This report covers 10 crystals that contain arsenic. For each of them I calculated the density and minimum optical phonon frequency with SevenNet-0+D3(BJ) in SevenNet, and the table gives the values.

| crystal | density (g/cm³) | min. optical phonon at Γ (cm⁻¹) |
|---|---|---|
| LiAsO2 (P3m1) | 3.729 | -189.2 |
| AuBiAsCl (R3m) | 7.381 | -102.9 |
| AuBiAsBr (R3m) | 7.506 | -63.0 |
| Bi5AsTe5Se4 (P3m1) | 7.623 | -41.0 |
| Al3SbAs2 (P3m1) | 3.944 | 27.1 |
| AsI3 (R-3) | 5.014 | 33.9 |
| Ga3AlAs4 (P3m1) | 4.856 | 47.4 |
| GaAlAs2 (P3m1) | 4.473 | 73.2 |
| Ga3As2P (I-4m2) | 4.936 | 76.3 |
| Li6LaYAs4 (P2/m) | 4.463 | 77.3 |

I looked for a trend between minimum optical phonon frequency and density but found none that is clear in these data. I find the highest minimum optical phonon frequency for Li6LaYAs4, at 77.3 cm⁻¹, and the lowest minimum optical phonon frequency for LiAsO2, at -189.2 cm⁻¹. The mean minimum optical phonon frequency differs between the two groups, at 65.6 cm⁻¹ for the 3 crystals that contain gallium and -36.8 cm⁻¹ for all others. A note on the phonon table: I give imaginary frequencies as negative values. Wherever one appears, the structure is not stable in the form shown.